The mean nearest-neighbour distance and surface energy of films that contain boron

The mean nearest-neighbour distance and surface energy of 7 films that contain boron are given in the table below. None of these values is measured: each was calculated with PET-MAD-S 1.6 in UPET 0.3.1.

| crystal | crystal structure | film | mean nearest-neighbour distance (Å) | surface energy (J/m²) |
|---|---|---|---|---|
| B4PN3(010) | Cm | 4.1 Å | 1.5459 | 1.01 |
| YB2(11-20) | P6/mmm | 8.2 Å | 2.0614 | 2.18 |
| ZrBN2Cl(100) | I-4m2 | 3.9 Å | 1.6437 | 0.33 |
| AlB2(11-20) | P6/mmm | 10.5 Å | 1.9246 | 2.40 |
| BAs(110) | zinc blende | 20.4 Å | 2.0539 | 1.60 |
| AlBPN(11-20) | R3m | 4.7 Å | 1.6848 | 1.62 |
| Mn2B(101) | I4/mcm | 4.8 Å | 2.0586 | 3.87 |

On the whole, crystals with a larger mean nearest-neighbour distance also have a higher surface energy, although the pattern is not perfect. One exception concerns YB2(11-20) and AlB2(11-20). The mean nearest-neighbour distance is larger for YB2(11-20) (2.0614 Å) than for AlB2(11-20) (1.9246 Å), while the surface energy of YB2(11-20), at 2.18 J/m², is lower than that of AlB2(11-20), at 2.40 J/m².